### Calculated effective electron mass and volume per atom for crystals of two elements

This table gives computed effective electron mass and volume per atom for 11 crystals of two elements. The calculations used r2SCAN+D3(BJ) as implemented in the unnamed code. Unlike the other columns, the mean atomic mass comes from the formula.

```
crystal             electron mass (mₑ)  volume per atom (Å³)  mean atomic mass (u)
CdSe (zinc blende)                 0.1                  28.4                  95.7
Bi2Te3 (R3m)                       0.1                  35.4                 160.2
CdS (zinc blende)                  0.2                  25.0                  72.2
InS (R-3m)                         0.2                  26.5                  73.4
HgI2 (P4_2/nmc)                    0.2                  40.9                 151.5
BiCl (C2/m)                        0.2                  31.4                 122.2
Ga2S5 (C2/m)                       0.4                  21.3                  42.8
GeC (P3m1)                         0.4                  11.8                  42.3
PbF4 (C2/c)                        0.5                  12.5                  56.6
Te2C (rutile)                      0.6                  36.5                  89.1
AuBr (P4_2/ncm)                    0.7                  27.5                 138.4
```

Crystals with a higher mean atomic mass tend to have a larger volume per atom. The trend is not strict. An exception appears for AuBr and Te2C. Their mean atomic masses are 138.4 u and 89.1 u, so the mean atomic mass of AuBr is higher. Their volumes per atom are 27.5 Å³ and 36.5 Å³, so the volume per atom of AuBr is smaller. HgI2 has the largest volume per atom in the table, at 40.9 Å³. GeC has the smallest, at 11.8 Å³.